For 11 films with (110) faces, the surface energy and mean nearest-neighbour distance were calculated with PET-MAD-S 1.6, using UPET 0.3.1. The results are given in the following table.

| crystal | crystal structure | film | surface energy (J/m²) | mean nearest-neighbour distance (Å) |
|---|---|---|---|---|
| TlI(110) | rock salt | 15.1 Å | 0.16 | 3.38 |
| TlBr(110) | rock salt | 9.3 Å | 0.15 | 3.13 |
| SnTe(110) | rock salt | 13.6 Å | 0.24 | 3.00 |
| InSb(110) | zinc blende | 9.3 Å | 0.47 | 2.82 |
| LiCdAg2(110) | Heusler | 7.0 Å | 0.75 | 2.76 |
| Cd2SeS(110) | P4/mmm | 5.5 Å | 0.28 | 2.68 |
| Pt4Ru(110) | I4/mmm | 7.8 Å | 2.15 | 2.64 |
| BaCaSi4(110) | C222_1 | 6.5 Å | 0.62 | 2.62 |
| Al2Ru(110) | I4/mmm | 17.8 Å | 1.85 | 2.54 |
| HfTiSi2(110) | P2_1/m | 12.0 Å | 2.26 | 2.50 |
| ScAlGaN3(110) | I4mm | 6.5 Å | 1.20 | 2.02 |

Among these crystals, ScAlGaN3(110) had the smallest mean nearest-neighbour distance (2.02 Å) and TlI(110) the largest (3.38 Å). In most cases, a higher surface energy was accompanied by a smaller mean nearest-neighbour distance. This did not hold for Pt4Ru(110) and ScAlGaN3(110). The surface energy of Pt4Ru(110), 2.15 J/m², exceeded that of ScAlGaN3(110), 1.20 J/m², but the mean nearest-neighbour distance of Pt4Ru(110) was larger, at 2.64 Å against 2.02 Å.